**Computed shear modulus and basal-plane thermal expansion coefficient at 300 K of crystals of space group R-3m**

The shear modulus and basal-plane thermal expansion coefficient at 300 K in the following table were computed in VASP with r2SCAN, for 8 crystals of space group R-3m.

\begin{tabular}{lrr}
\hline
crystal & shear modulus (GPa) & basal-plane thermal expansion coefficient at 300 K (×10⁻⁶/K) \\
\hline
CoPtO2 & 115.6 & 6.2 \\
ScInTe2 & 22.8 & 14.1 \\
Ir & 184.4 & 6.5 \\
GaSb & 32.0 & 8.3 \\
Rh & 128.2 & 8.2 \\
CaHgO2 & 16.0 & 11.3 \\
MgHgO2 & 28.4 & 13.8 \\
CoPdO2 & 94.6 & 6.8 \\
\hline
\end{tabular}

There is a general tendency for the basal-plane thermal expansion coefficient at 300 K to fall as the shear modulus rises, though not in every case. ScInTe2 and CaHgO2 go against this. The shear modulus of ScInTe2 is higher (22.8 GPa against 16.0 GPa), but its basal-plane thermal expansion coefficient at 300 K is larger than that of CaHgO2 (14.1 ×10⁻⁶/K against 11.3 ×10⁻⁶/K). Of all the crystals here, Ir has the highest shear modulus (184.4 GPa), while CaHgO2 has the lowest (16.0 GPa).